Computed change in volume per atom, substitution energy and maximum gap near the Fermi level of selected calcium-doped crystals

We calculated the change in volume per atom, substitution energy and maximum gap near the Fermi level of 11 calcium-doped crystals with PBEsol, using the unnamed plane-wave code. The results are collected in the table.

\begin{tabular}{lrrrrr}
\hline
crystal & crystal structure & defect & change in volume (\%) & substitution energy (eV) & max. gap near the Fermi level (eV) \\
\hline
YScGaN3 & P3m1 & Ca-doped, cell of 24 atoms & 2.22 & 3.217 & 0.84 \\
Ga2O3 & C2/m & Ca-doped, cell of 30 atoms & 4.02 & 0.891 & 2.22 \\
La2MgMnO6 & R-3 & Ca-doped, cell of 40 atoms & 2.75 & 0.452 & 1.68 \\
Sr2GeS4 & P2\_1/m & Ca-doped, cell of 28 atoms & -0.95 & 0.445 & 2.15 \\
LiO & P6\_3/mmc & Ca-doped, cell of 72 atoms & 3.22 & 0.167 & 1.68 \\
MgO2 & Pa-3 & Ca-doped, cell of 48 atoms & 2.14 & -0.323 & 3.89 \\
BaY2O4 & spinel & Ca-doped, cell of 56 atoms & -1.27 & -0.421 & 3.40 \\
Na2Ge3P3 & C2/m & Ca-doped, cell of 32 atoms & -0.58 & -0.466 & 0.88 \\
MgSe & wurtzite & Ca-doped, cell of 36 atoms & 1.52 & -0.889 & 2.51 \\
ZnS & P6\_3mc & Ca-doped, cell of 32 atoms & 2.96 & -1.423 & 2.05 \\
CdS & zinc blende & Ca-doped, cell of 32 atoms & 1.27 & -2.399 & 1.17 \\
\hline
\end{tabular}

For this set of crystals, the change in volume per atom and the maximum gap near the Fermi level appear to vary independently of each other. The defects are neutral, and their energies are for atoms exchanged with the pure elements.